**Table of band gap, effective electron mass and effective hole mass for crystals of space group Cm**

This table covers 7 crystals of space group Cm. For each one it gives the band gap, effective electron mass and effective hole mass. We calculated these with PBE, using CP2K. The structures used here come from an earlier relaxation with PBEsol.

```
crystal,band gap (eV),electron mass (mₑ),hole mass (mₑ)
GaIn4AsP4,0.448,0.04,0.108
Ga7As3P4,1.176,0.08,0.156
AlGa7As5P3,0.942,0.08,0.150
In2GeSnO7,1.619,0.23,2.049
Zr2HfSi2GeN8,0.449,0.42,0.967
Ba3HfTi2O9,2.164,0.67,1.175
ZrHf2TiO8,2.938,1.02,3.159
```

In most cases, a larger band gap goes with a larger effective hole mass. There may be exceptions. Ga7As3P4 and Zr2HfSi2GeN8 go against this trend. The band gap of Ga7As3P4 is larger (1.176 eV against 0.449 eV). But its effective hole mass is smaller (0.156 mₑ against 0.967 mₑ).

Some of these crystals exist only on paper. The calculations do not show whether all of them can be made.